## Table: lattice parameter a, formation energy, band gap and density of crystals of space group R3m

Calculations with RPBE+D3 in VASP gave the lattice parameter a, formation energy, band gap and density listed here. The table holds 9 crystals of space group R3m. With RPBE+D3, calculated band gaps are usually too small compared with measurement.

```
crystal    a (Å)  formation energy (eV/atom)  band gap (eV)  density (g/cm³)
InAuSb2    4.542                        0.14           0.00             7.20
InAlSb2    4.520                       -0.13           0.37             4.89
BiSbTe2Se  4.294                       -0.22           0.48             6.85
In2O3      3.559                       -1.44           0.52             6.53
Ga2TeSe    3.993                       -0.48           0.40             5.07
Si2GeC     3.458                        0.37           0.00             3.79
Al2TeSe    3.955                       -0.52           1.16             3.79
InBSb2     4.149                        0.41           0.00             5.77
GaInSb2    4.521                       -0.13           0.00             5.42
```

Formation energy and band gap tend to move in opposite directions. Where the formation energy is higher, the band gap is usually smaller. The tendency does not hold for BiSbTe2Se and Ga2TeSe. The formation energy is -0.22 eV/atom for BiSbTe2Se and -0.48 eV/atom for Ga2TeSe. The band gap is 0.48 eV for BiSbTe2Se and 0.40 eV for Ga2TeSe, so larger for BiSbTe2Se.